For 6 point defects in crystals that contain lithium, the density of states near the Fermi level, distance to the site's neighbours and change in volume per atom were calculated with PW91 in SIESTA and are given in the table.

| crystal | crystal structure | defect | DOS within 0.4 eV of the Fermi level (states/eV per atom) | mean distance to neighbours (Å) | change in volume (%) |
|---|---|---|---|---|---|
| Li7Pb2 | Cmmm | Cd-doped, cell of 36 atoms | 0.2 | 3.066 | −0.957 |
| BaNaLi4Si2 | Pmm2 | 12.5% Ga | 0.2 | 2.669 | −0.888 |
| Li3Ag5 | P3m1 | 5% Zn | 0.3 | 2.874 | −0.697 |
| Li2AlAg | F-43m | Zn-doped, cell of 32 atoms | 0.3 | 2.711 | −0.458 |
| Li | bcc | La-doped, cell of 54 atoms | 0.5 | 3.249 | 2.098 |
| LiCo2S2O2 | Cm | 25% P | 0.6 | 2.269 | 8.052 |

As a tendency, the density of states near the Fermi level increases with the change in volume per atom.